Runs with LDA in CP2K give the distance to the site's neighbours and density of states near the Fermi level of 8 point defects in crystals that contain titanium shown below.

```
crystal,crystal structure,defect,mean distance to neighbours (Å),DOS within 0.4 eV of the Fermi level (states/eV per atom)
Ti3Pb,P6_3/mmc,"25% Mg, +1.2% biaxial strain in the (0001) plane",2.9475,1.238
Ti3NiSi4,Pm,25% Ge,2.5877,0.515
TiSe2,CdI2 type,25% P,2.4573,0.438
Ti2Pb2P3F3,Pmmm,"C-doped, cell of 30 atoms",1.9617,0.409
TiSeS,P-3m1,12.5% Bi,2.8907,0.402
ZrTi3N4,Cmmm,25% O,2.2242,0.369
TiSn3Se8,C2/m,12.5% Sb,2.7705,0.297
TiS2,CdI2 type,"16.7% Sc, +3% biaxial strain in the (0001) plane",2.5061,0.232
```

In this set, distances to the site's neighbours do not follow densities of states near the Fermi level in any clear way.